Fermi velocity and mean nearest-neighbour distance for crystals of three elements

Below are the Fermi velocity and mean nearest-neighbour distance of 14 crystals of three elements. These were computed, not measured. We used PBE as run in GPAW 26.7.0. We did not calculate the mean atomic mass. We read it off the chemical formula.

<table>
<tr><th>crystal</th><th>mean atomic mass (u)</th><th>mean Fermi velocity (×10⁵ m/s)</th><th>mean nearest-neighbour distance (Å)</th></tr>
<tr><td>InAgSn2 (C2/m)</td><td>115.0</td><td>10.4</td><td>3.0487</td></tr>
<tr><td>CuAuGe2 (P-3m1)</td><td>101.4</td><td>10.0</td><td>2.5813</td></tr>
<tr><td>GaAuTe2 (C2/m)</td><td>130.5</td><td>8.0</td><td>2.9114</td></tr>
<tr><td>AlNiCu2 (F-43m)</td><td>53.2</td><td>8.0</td><td>2.5088</td></tr>
<tr><td>NiRuBi2 (P-3m1)</td><td>144.4</td><td>5.0</td><td>2.7499</td></tr>
<tr><td>VSi2B (R3m)</td><td>29.5</td><td>4.6</td><td>2.2310</td></tr>
<tr><td>LiRu2W (Heusler)</td><td>98.2</td><td>3.9</td><td>2.6152</td></tr>
<tr><td>Ni2TeS (P-6m2)</td><td>69.3</td><td>3.9</td><td>2.5016</td></tr>
<tr><td>TaSiC2 (R3m)</td><td>58.3</td><td>3.6</td><td>1.9710</td></tr>
<tr><td>TiMoSe2 (P-3m1)</td><td>75.4</td><td>3.5</td><td>2.5878</td></tr>
<tr><td>TaMoN2 (P3m1)</td><td>76.2</td><td>2.8</td><td>1.9708</td></tr>
<tr><td>NiCu2Ir (Pmm2)</td><td>94.5</td><td>2.4</td><td>2.5642</td></tr>
<tr><td>V2CO (P-6m2)</td><td>32.5</td><td>2.1</td><td>2.0876</td></tr>
<tr><td>BaPtO2 (R-3m)</td><td>91.1</td><td>1.2</td><td>2.0703</td></tr>
</table>

Mean atomic mass and mean nearest-neighbour distance tended to rise together. A higher mean atomic mass usually came with a larger mean nearest-neighbour distance. The tendency failed for TaMoN2 and AlNiCu2. TaMoN2 had a higher mean atomic mass (76.2 u against 53.2 u). But its mean nearest-neighbour distance of 1.9708 Å was smaller than the 2.5088 Å of AlNiCu2.